For 14 crystals of space group C2/m that contain oxygen, the maximum atomic spin moment and band gap on the k-point mesh given below were calculated with r2SCAN using VASP 6.6.1. All structures were taken after a relaxation with PBE+U. Zero stands for any gap under 0.1 eV.

| crystal | max. spin moment of an atom (μB) | gap on the k-point mesh (eV) |
|---|---|---|
| Ba3Nb2CoO9 | 2.70 | 0.00 |
| V4Bi2O11 | 1.09 | 0.00 |
| NbMn3Ag2O8 | 3.82 | 0.00 |
| Na2VMnO4 | 4.38 | 0.26 |
| Li3NbFe4O8 | 3.65 | 0.58 |
| CsCoTe2O8 | 3.06 | 0.86 |
| Hf9MnO20 | 2.95 | 1.25 |
| La4CoO7 | 2.49 | 1.45 |
| K4Fe2NiO6 | 2.72 | 1.58 |
| Ca2FeP2O8 | 3.67 | 1.68 |
| CrTlSe2O8 | 2.86 | 2.20 |
| Ni2WMoO8 | 1.69 | 2.26 |
| Cr2Ge2O7 | 2.87 | 2.32 |
| MgMnW2O8 | 4.53 | 2.53 |

The largest maximum atomic spin moment belongs to MgMnW2O8, at 4.53 μB. The smallest belongs to V4Bi2O11, at 1.09 μB. In this table, the maximum atomic spin moment and the band gap on the k-point mesh show no clear relation.

Although the maximum atomic spin moment of Ba3Nb2CoO9 (2.70 μB) is close to that of K4Fe2NiO6 (2.72 μB), their band gaps on the k-point mesh differ clearly: 0.00 eV against 1.58 eV. Averaged over the 4 crystals that contain manganese, the maximum atomic spin moment is 3.92 μB. For the remaining crystals the mean is 2.68 μB.